This memo covers 8 films that contain molybdenum. For each, density of states near the Fermi level and work function were calculated with r2SCAN+rVV10, using VASP. Before these calculations, the structures were relaxed with r2SCAN.

| crystal | crystal structure | film | DOS within 0.2 eV of the Fermi level (states/eV per atom) | work function (eV) |
|---|---|---|---|---|
| MoP2(010) | Cmc2_1 | 22.3 Å | 0.2 | 4.902 |
| MoO2(001) | P4_2/mnm | 6.7 Å | 0.2 | 4.169 |
| Ta2W2Mo(010) | Cm | 4.5 Å | 1.2 | 4.714 |
| Pt2Mo(001) | Immm | 16.5 Å | 0.8 | 5.558 |
| TiMoSi2(100) | Pmn2_1 | 7.9 Å | 0.7 | 4.401 |
| NbMo2(10-10) | P-3m1 | 15.5 Å | 0.7 | 4.063 |
| WMo(110) | CsCl type | 17.8 Å | 0.6 | 4.740 |
| MoSiGe(010) | Fdd2 | 6.6 Å | 0.5 | 4.322 |

The work function does not follow the density of states near the Fermi level in any clear way in this set.